Density of states near the Fermi level, formation energy and volume per atom for a set of crystals that contain molybdenum

The table below lists the calculated density of states near the Fermi level, formation energy and volume per atom of 8 crystals that contain molybdenum. All values were obtained with PBEsol in VASP.

```
crystal,structure,DOS within 0.2 eV of the Fermi level (states/eV per atom),formation energy (eV/atom),volume per atom (Å³)
TiMoB3,Cmcm,0.4,-0.6703,9.202
WMo3N2,Imm2,0.5,-0.3951,11.909
WMo3,P2_1/m,0.9,0.3543,15.766
NbMo3,Pm-3n,0.8,0.1262,16.154
NbMoCN,P4/mmm,0.6,-0.4902,10.413
MoAs,I4_1md,0.7,-0.2517,15.907
Ti3Mo2,R-3m,1.3,-0.1170,15.710
W5Mo,C2/m,0.5,-0.0025,15.661
```

The volume per atom ranges from 9.202 Å³ for TiMoB3 to 16.154 Å³ for NbMo3. When the crystals are compared pairwise, the one with the higher formation energy mostly has the larger volume per atom too. An exception is found in W5Mo and MoAs. The formation energy is -0.0025 eV/atom for W5Mo and -0.2517 eV/atom for MoAs, so W5Mo has the higher formation energy, while its volume per atom, 15.661 Å³, is smaller than that of MoAs, 15.907 Å³.